Below are the maximum zone-centre phonon frequency without LO shift, refractive index, static permittivity and minimum direct gap for 9 crystals of space group P-4m2 that contain sulfur. I computed every value with PBEsol in VASP 6.6.1.

| crystal | max. phonon at Γ, no LO shift (cm⁻¹) | long-wavelength refractive index | static relative permittivity | minimum direct gap (eV) |
|---|---|---|---|---|
| CsKMgS2 | 272.0 | 2.1 | 9.1 | 2.261 |
| Mg2SeS | 325.7 | 2.1 | 7.0 | 2.707 |
| MgZnS2 | 348.8 | 2.2 | 7.9 | 2.550 |
| Mg3HgS4 | 383.1 | 2.3 | 9.1 | 1.772 |
| ZnBeS2 | 565.7 | 2.4 | 8.3 | 3.058 |
| Zn2SeS | 286.2 | 2.6 | 9.7 | 1.545 |
| ZrSO | 485.4 | 2.7 | 18.0 | 1.468 |
| YCuS2 | 315.7 | 2.8 | 11.1 | 1.617 |
| ZnPbS2 | 282.6 | 2.8 | 12.6 | 1.506 |

- Of all rows, ZnBeS2 shows the largest minimum direct gap, at 3.058 eV. The smallest minimum direct gap belongs to ZrSO, at 1.468 eV.
- As a rough rule, a larger minimum direct gap comes with a lower static permittivity in these crystals.
- Compare ZnBeS2 and Mg2SeS. The minimum direct gap of ZnBeS2 is larger (3.058 eV against 2.707 eV), and still its static permittivity is higher (8.3 against 7.0).